We calculate the band gaps of 8 crystals that contain scandium. We use AM05 and run the calculations in SIESTA 5.4.2. The table below shows the results. The crystal structures come from an earlier relaxation with r2SCAN. Mean atomic mass is a property of the formula. It is not an output of the calculations.

```
crystal,mean atomic mass (u),band gap (eV)
LaScB2Te6 (R-3),97,0.8
ScInN2 (P4/nmm),47,0.4
YScN2 (P4/nmm),40,0.0
ScCu2N2Cl (P-6m2),39,0.0
YSc4InN6 (Cm),39,0.3
Ca2ScNbO6 (P4/mmm),31,1.3
Mg2ScNbO6 (P4/mmm),28,1.0
ScTiO3 (R3m),28,0.0
```

The band gap neither rises nor falls in any clear way with the mean atomic mass here. Band gaps calculated with AM05 are usually smaller than measured ones.